## Table of density of states near the Fermi level and density for crystals of three elements

For 13 crystals of three elements, the density of states near the Fermi level and density were calculated with r2SCAN in GPAW and are given below. The mean atomic mass is not a result of the calculations. It follows from the formula.

```
crystal      structure  mean atomic mass (u)  DOS within 0.2 eV of the Fermi level (states/eV per atom)  density (g/cm³)
In4Au3Sn          P4mm                146.11                                                      0.326           10.798
AlWMo2            P2/m                100.68                                                      0.637           10.767
Hf2SeS            Imm2                117.00                                                      0.065           10.625
ScCd2Ru        Heusler                 92.71                                                      1.067            8.469
HfTiGe2           R-3m                 92.90                                                      0.234            8.296
ZrTaSi2           Pmmm                 82.09                                                      0.487            8.100
AlCu2Ag            R3m                 65.49                                                      0.260            7.920
Al3NiRh2         P-3m1                 57.58                                                      0.602            7.384
Zr2Nb4C3         P-3m1                 65.57                                                      0.762            7.278
Cd4TeSe3         Pm-3m                101.77                                                      0.218            6.974
Zr2InB        P6_3/mmc                 77.02                                                      0.567            6.467
TiMoSi    half-Heusler                 57.30                                                      0.847            5.399
MgSc2C2          P-3m1                 27.65                                                      0.045            3.425
```

The highest density belongs to In4Au3Sn and the lowest density to MgSc2C2. Crystals with a higher mean atomic mass tend to have a higher density as well. The trend does not hold for Cd4TeSe3 compared with ZrTaSi2. With a mean atomic mass of 101.77 u against 82.09 u, Cd4TeSe3 still has the lower density, 6.974 g/cm³ against 8.100 g/cm³. Despite heavier atoms, Cd4TeSe3 is less dense than ZrTaSi2. The volume per atom accounts for this: 24.23 Å³ for Cd4TeSe3, 16.83 Å³ for ZrTaSi2. AlWMo2 and Cd4TeSe3 have nearly the same mean atomic mass (100.68 u and 101.77 u) but clearly different densities (10.767 g/cm³ and 6.974 g/cm³).